In this round I calculated elastic constant C44 and elastic constant C13 for 9 crystals that contain germanium using MACE 0.3.16 with MACE-MPA-0, and I list the values here.

```
crystal     structure  C44 (GPa)  C13 (GPa)
Ge3Sn7Pb2        P3m1       8.32         24
MgGeN2            R3m      46.62         50
VWGe4          P4/mmm     101.89         62
TiCoSi2Ge2        R3m      86.72         81
TaWSi2Ge2      P4/mmm     112.00         82
V7GeSnC7         P3m1       0.91         83
Ni2GeP          P-6m2      74.37         96
ZrHfVGeO8         I-4      26.56        116
TaNi6SiGe         P-6      49.39        139
```

I find the highest elastic constant C13 for TaNi6SiGe, at 139 GPa, and the lowest elastic constant C13 for Ge3Sn7Pb2, at 24 GPa. I see no clear relation between elastic constant C44 and elastic constant C13 in this table.

Some of these crystals exist only on paper, and calculations of this kind cannot show whether each of them can be made.